Computed ionisation energy and band gap for films with (10-10) faces

This entry gives the calculated ionisation energy and band gap for 7 films with (10-10) faces, obtained with PW91 in GPAW. A separate method, PBEsol, supplies the relaxed crystal structures used here.

```
crystal             crystal structure    film  ionisation energy (eV)  band gap (eV)
InSb(10-10)                  wurtzite   8.0 Å                   4.476          0.751
MgO(10-10)                   wurtzite  14.3 Å                   5.466          2.955
SiO2(10-10)                    P3_121  10.0 Å                   8.018          3.951
BeO(10-10)                   wurtzite  11.7 Å                   7.103          5.689
NaSrAs(10-10)                   P-62m  13.5 Å                   2.791          0.492
Al2Ga3InSb6(10-10)               P31m  19.7 Å                   4.446          0.640
ZnO(10-10)                   wurtzite   5.6 Å                   5.977          1.365
```

No crystal here exceeds BeO(10-10) in band gap (5.689 eV), and none falls below NaSrAs(10-10) (0.492 eV). Crystals with a larger band gap tend to have a higher ionisation energy as well, though not in every case. Against the trend, the ionisation energy of MgO(10-10) is lower than that of ZnO(10-10), 5.466 eV against 5.977 eV, although its band gap is larger, 2.955 eV against 1.365 eV. The mean band gap is 3.490 eV for the 4 crystals that contain oxygen and 0.628 eV for all other entries.